# Table of calculated mean nearest-neighbour distance and density: crystals that contain selenium

The table collects the calculated mean nearest-neighbour distance and density of 11 crystals that contain selenium, obtained with HSE06 as implemented in the unnamed code. Unlike the other quantities, the mean atomic mass was not calculated but derived from the formula.

| crystal | mean nearest-neighbour distance (Å) | mean atomic mass (u) | density (g/cm³) |
|---|---|---|---|
| PtTeSe (P3m1) | 2.593 | 133.9 | 9.6 |
| Cu2GeSe3 (Imm2) | 2.383 | 72.8 | 5.5 |
| NiSe (rock salt) | 2.466 | 68.8 | 7.6 |
| Li2Ga2SeS3 (C2) | 2.337 | 41.1 | 3.3 |
| ZnSe (P6_222) | 2.505 | 72.2 | 5.7 |
| CdHg2Se2S (Cmc2_1) | 2.596 | 117.3 | 6.9 |
| ZnCu2GeSe4 (I-4) | 2.412 | 72.6 | 5.4 |
| GaInAg2TeSe3 (P1) | 2.538 | 95.6 | 5.7 |
| InSe (Pnnm) | 2.639 | 96.9 | 5.7 |
| AlGaCu2Se2O2 (C2) | 2.073 | 51.7 | 5.1 |
| Ba2Fe2Se2Br2O (I4/mmm) | 2.769 | 80.0 | 5.6 |

Values of the mean nearest-neighbour distance range from 2.073 Å for AlGaCu2Se2O2 to 2.769 Å for Ba2Fe2Se2Br2O. Crystals with a larger mean nearest-neighbour distance tend to have a higher mean atomic mass as well. Counter to the trend, Ba2Fe2Se2Br2O shows a mean atomic mass of 80.0 u, which is lower than the 133.9 u found for PtTeSe, even though Ba2Fe2Se2Br2O has the larger mean nearest-neighbour distance (2.769 Å against 2.593 Å).